The table lists the volume per atom and density of 13 crystals that contain barium, calculated with PBE+SOC in the unnamed code. The mean atomic mass is not a calculated result but follows from the formula.

```
crystal,mean atomic mass (u),volume per atom (Å³),density (g/cm³)
BaF2 (CdI2 type),58,27.8,3.489
BaS (rock salt),85,33.2,4.235
BaB (rock salt),74,29.3,4.198
BaF2 (fluorite),58,20.3,4.779
BaZrO3 (Pmm2),55,15.1,6.080
Ba2TeS (R-3m),109,38.2,4.716
BaTiO3 (P4mm),47,13.3,5.802
BaZrO3 (cubic perovskite),55,15.1,6.074
BaTe (rock salt),132,44.1,4.991
BaTe (P6_3/mmc),132,54.1,4.066
BaB2 (P6/mmm),53,15.2,5.775
BaTe (zinc blende),132,60.0,3.668
BaS (zinc blende),85,43.5,3.235
```

Of the crystals listed, BaZrO3 (Pmm2) has the highest density (6.080 g/cm³) and BaS (zinc blende) the lowest density (3.235 g/cm³). Across the table, the volume per atom generally falls as the density rises.

The tendency does not hold for BaTe (rock salt) and BaF2 (CdI2 type). The density of BaTe (rock salt) is higher, 4.991 g/cm³ against 3.489 g/cm³, but its volume per atom, 44.1 Å³, is larger than that of BaF2 (CdI2 type), 27.8 Å³. Although the atoms of BaTe (rock salt) take up more room than those of BaF2 (CdI2 type), BaTe (rock salt) has the higher density. Its atoms are heavier on average, 132 u against 58 u, and this accounts for the difference. Averaged over the 3 crystals that contain oxygen, the density is 5.985 g/cm³, against 4.315 g/cm³ for the rest.